# Worked example: surface energy and work function of films with (001) faces that contain indium

Here we look at 17 films with (001) faces that contain indium. Their surface energy and work function were calculated with PBEsol, using VASP 6.6.1, and are collected in the table.

```
crystal           crystal structure    film  surface energy (J/m²)  work function (eV)
InP(001)                  rock salt   8.2 Å                    0.5               4.854
InAu3(001)                     Pmmn  10.3 Å                    0.7               4.671
GaIn3Bi4(001)                 I-42m   4.9 Å                    0.3               4.625
InAs(001)                 rock salt  11.3 Å                    0.4               4.545
Ta4InTe4Se4(001)              F-43m   5.5 Å                    0.4               4.513
BeInN(001)                     Cmce  10.1 Å                    1.6               4.433
InBi(001)                    P4/nmm  19.6 Å                    0.3               4.348
InN(001)                  rock salt   7.0 Å                    0.9               4.346
GaInBi2(001)                  P-4m2  19.2 Å                    0.3               4.321
In3Ru(001)                 P4_2/mnm   7.2 Å                    1.5               4.229
In2Cd(001)                     C2/m   7.6 Å                    0.4               4.115
In(001)                        Cmce   5.1 Å                    0.5               4.101
GaIn2(001)                   I4/mmm  18.9 Å                    0.5               4.050
In2AuSb2(001)                  P2/c   5.7 Å                    0.4               3.975
SrIn2Pt(001)                   Cmcm  15.7 Å                    1.0               3.963
In5Ag2(001)                    C2/m  21.3 Å                    0.5               3.961
In2Ni3Sb2(001)                 C2/m  14.9 Å                    0.8               3.953
```

The work function ranges from 3.953 eV for In2Ni3Sb2(001) up to 4.854 eV for InP(001). Comparing the work function and the surface energy column, we find no clear trend between them. InBi(001) and InN(001) have nearly the same work function (4.348 eV and 4.346 eV), but clearly different surface energies (0.3 J/m² and 0.9 J/m²).